Each row of the table is one of 8 crystals of three elements. The columns give the Poisson's ratio, shear modulus and mean nearest-neighbour distance from PBEsol calculations. SIESTA was used for all of them.

| crystal | structure | Poisson's ratio | shear modulus (GPa) | mean nearest-neighbour distance (Å) |
|---|---|---|---|---|
| HfMoN2 | P-6m2 | 0.244 | 194 | 2.20 |
| Ca3CO | Pm-3m | 0.190 | 56 | 2.42 |
| MgHg2Te3 | P3m1 | 0.373 | 12 | 2.81 |
| Cs3NaCl4 | Pm-3m | 0.299 | 8 | 3.36 |
| Cd2SeS | I-42d | 0.393 | 14 | 2.54 |
| KInSn | half-Heusler | 0.263 | 15 | 3.17 |
| Al3SbP2 | P3m1 | 0.270 | 38 | 2.43 |
| K3IO | Pm-3m | 0.219 | 15 | 2.85 |

A larger mean nearest-neighbour distance usually means a lower shear modulus in this table. The link is a tendency, not an exact one. Compare KInSn with MgHg2Te3. The mean nearest-neighbour distance of KInSn is larger, 3.17 Å against 2.81 Å. But the shear modulus of KInSn is higher, 15 GPa against 12 GPa. The range of the mean nearest-neighbour distance runs from 2.20 Å for HfMoN2 to 3.36 Å for Cs3NaCl4.